**Calculated net spin moment per atom and volume per atom of crystals of two elements**

We computed the net spin moment per atom and volume per atom of 10 crystals of two elements with revPBE in GPAW. The values are listed below.

<table>
<tr><th>crystal</th><th>net moment per atom (μB)</th><th>volume per atom (Å³)</th></tr>
<tr><td>NiPt2 (fluorite)</td><td>0.610</td><td>16.2</td></tr>
<tr><td>VPt3 (Cu3Au type)</td><td>0.309</td><td>15.2</td></tr>
<tr><td>Al2Co (CdI2 type)</td><td>0.196</td><td>14.0</td></tr>
<tr><td>Fe3Pt (Cu3Au type)</td><td>2.173</td><td>13.4</td></tr>
<tr><td>GaFe3 (Cu3Au type)</td><td>1.765</td><td>12.6</td></tr>
<tr><td>AlCo (WC type)</td><td>0.352</td><td>12.6</td></tr>
<tr><td>VFe (CsCl type)</td><td>0.405</td><td>12.3</td></tr>
<tr><td>AlFe (CsCl type)</td><td>0.365</td><td>12.2</td></tr>
<tr><td>FeCo (CsCl type)</td><td>2.293</td><td>11.8</td></tr>
<tr><td>VO2 (fluorite)</td><td>0.333</td><td>9.2</td></tr>
</table>

Knowing the net spin moment per atom of a crystal in this set tells one little about its volume per atom.

revPBE usually gives volumes slightly larger than measured ones, and so densities that are slightly too low.